### Electron affinity, minimum direct gap and ionisation energy of films with (100) faces that contain oxygen

I calculated the electron affinity, minimum direct gap and ionisation energy of 12 films with (100) faces that contain oxygen with PBE0@PBE in GPAW, and the table below lists the results. Geometries: relaxed earlier with PBEsol, then kept fixed for these calculations.

```
crystal          crystal structure                    film  electron affinity (eV)  minimum direct gap (eV)  ionisation energy (eV)
AlInO3(100)                   C2/m                  12.6 Å                    3.39                      4.9                     8.2
Hf3SiO8(100)                  Cmmm                   9.9 Å                    3.62                      4.5                     8.1
SiGeN2O(100)                  P2_1                   4.8 Å                    3.37                      5.0                     8.2
SnO2(100)                   rutile                  11.9 Å                    6.01                      3.9                     9.7
GaInO3(100)                   C2/m                  19.1 Å                    4.20                      4.1                     8.3
Sr2MgB2O6(100)                C2/m                   7.9 Å                    0.62                      5.5                     6.2
HfMoO5(100)                 Pmn2_1                   7.7 Å                    4.07                      4.8                     8.6
SiGeO4(100)                 Pmn2_1                   8.3 Å                    4.94                      3.7                     8.7
Li3Al2GaO6(100)               C2/m                   8.7 Å                    1.88                      4.9                     6.8
Y3P3S2O10(100)                   –  10 Å, S at the surface                    1.80                      4.8                     6.6
ZrO2(100)                   P2_1/c                  15.2 Å                    2.74                      6.1                     8.8
Y2Si3N4O3(100)             P-42_1m                   7.6 Å                    2.23                      3.4                     5.6
```

Crystals with a larger electron affinity mostly have a higher ionisation energy as well, though not in every case. Hf3SiO8(100) and ZrO2(100) do not fit the trend: electron affinity 3.62 eV against 2.74 eV, yet ionisation energy 8.1 eV against 8.8 eV, so the ionisation energy of Hf3SiO8(100) is lower. The ionisation energy of SnO2(100), 9.7 eV, is the highest ionisation energy here, while that of Y2Si3N4O3(100), 5.6 eV, is the lowest ionisation energy.